## Net spin moment per atom, formation energy and lattice parameter a of crystals of space group Im-3

Below are the net spin moment per atom, formation energy and lattice parameter a of 16 crystals of space group Im-3. All values were calculated with PBE+U, using VASP 6.6.1.

| crystal | net moment per atom (μB) | formation energy (eV/atom) | a (Å) |
|---|---|---|---|
| LiMn4Co3O12 | 1.000 | -1.644 | 7.338 |
| Mn3Co4AgO12 | 0.900 | -1.355 | 7.340 |
| NaMn4Co3O12 | 1.000 | -1.650 | 7.359 |
| NaCr4Co3O12 | 0.200 | -1.812 | 7.364 |
| CaCr4Ni3O12 | 0.700 | -1.888 | 7.381 |
| Mn4TlNi3O12 | 0.948 | -1.472 | 7.415 |
| CaTi4Ni3O12 | 0.300 | -2.785 | 7.481 |
| SrCo3Rh4O12 | 0.105 | -1.464 | 7.491 |
| CaMn4Cr3O12 | 1.200 | -2.106 | 7.498 |
| CaFe3Ru4O12 | 0.200 | -1.619 | 7.581 |
| GdFe4P12 | 0.393 | -0.614 | 7.793 |
| GdFe4As12 | 0.356 | -0.361 | 8.342 |
| GdFe4Sb12 | 0.354 | -0.173 | 9.172 |
| EuFe4Sb12 | 0.296 | -0.182 | 9.209 |
| Gd12InNi6 | 4.646 | -0.300 | 9.852 |
| Gd12Fe6Sn | 4.234 | -0.082 | 9.892 |

- In the table, Gd12Fe6Sn has the largest lattice parameter a, at 9.892 Å, and LiMn4Co3O12 has the smallest lattice parameter a, at 7.338 Å.
- The formation energy and the lattice parameter a tend to rise together.
- Mn3Co4AgO12 and CaMn4Cr3O12 run against this tendency. Mn3Co4AgO12 has the higher formation energy, -1.355 eV/atom against -2.106 eV/atom, but its lattice parameter a, 7.340 Å, is smaller than the 7.498 Å of CaMn4Cr3O12.
- The same deviation also occurs for LiMn4Co3O12 and CaTi4Ni3O12. With -1.644 eV/atom, LiMn4Co3O12 has the higher formation energy of the two (CaTi4Ni3O12: -2.785 eV/atom), yet its lattice parameter a of 7.338 Å is smaller than the 7.481 Å of CaTi4Ni3O12.
- Averaged over the 10 crystals that contain oxygen, the lattice parameter a is 7.425 Å. Averaged over the others, it is 9.043 Å.
- The lattice parameter a increases at every step along GdFe4P12 7.793 Å, GdFe4As12 8.342 Å, GdFe4Sb12 9.172 Å, where only one element changes down a group.